For 11 crystals that contain cobalt I calculated the basal-plane product of resistivity and mean free path and phonon-limited resistivity at 300 K with PBEsol, using the unnamed code, and collected the results below.

| crystal | structure | basal-plane product of resistivity and mean free path (×10⁻¹⁶ Ω m²) | resistivity from phonons at 300 K (μΩ cm) |
|---|---|---|---|
| CoSn2 | I4/mcm | 12.076 | 13.41 |
| Ta2Al3Co | R-3m | 13.376 | 36.86 |
| CoCuRhMo | I-4m2 | 7.369 | 26.73 |
| AlCo2Si2 | P-3m1 | 12.032 | 8.44 |
| CoW | P4/mmm | 7.185 | 7.35 |
| TiAl2Co | P4/mmm | 9.571 | 16.24 |
| TaCo2Ir | P4/mmm | 11.024 | 12.74 |
| Al4Co | I4/m | 15.168 | 14.97 |
| TaAlCoIr | P4mm | 8.977 | 15.85 |
| Al3CoNi2 | P-3m1 | 8.093 | 8.71 |
| AlGaCo2 | P4/mmm | 14.236 | 5.55 |

The basal-plane product of resistivity and mean free path runs from 7.185 ×10⁻¹⁶ Ω m² for CoW up to 15.168 ×10⁻¹⁶ Ω m² for Al4Co. There is no clear trend linking basal-plane product of resistivity and mean free path to phonon-limited resistivity at 300 K among these crystals.